## The band gap on the k-point mesh, maximum atomic spin moment and formation energy of crystals of space group C2/c

For 10 crystals of space group C2/c, the table gives the band gap on the k-point mesh, maximum atomic spin moment and formation energy. These are calculated values, obtained with PBE+U in VASP. A gap below 0.1 eV counts as zero.

```
crystal,gap on the k-point mesh (eV),max. spin moment of an atom (μB),formation energy (eV/atom)
Ba3NiRuO6,0.1,1.8,-2.30
Cs4Ni2O5,1.7,2.0,-1.28
Ba2CoO3,2.3,2.6,-2.42
CoCu2F5,0.0,2.8,-1.86
BaCrCoF7,2.8,2.9,-3.19
LiMnOF2,1.1,3.9,-2.69
Sr2MnO3,2.1,4.4,-2.67
LiFe2PbF9,3.3,4.4,-2.75
TlFeNiF6,3.4,4.4,-2.45
Gd2GaOs2B2,0.0,6.9,-0.47
```

Crystals with a higher formation energy mostly have a smaller band gap on the k-point mesh, though the trend is not strict. Compare Ba2CoO3 and LiMnOF2. The formation energy is higher for Ba2CoO3 (−2.42 eV/atom against −2.69 eV/atom), but the band gap on the k-point mesh of Ba2CoO3 is larger (2.3 eV against 1.1 eV), contrary to the trend. If we split the table, the 5 crystals that contain fluorine come to a mean formation energy of −2.59 eV/atom, compared with −1.83 eV/atom for the remaining ones.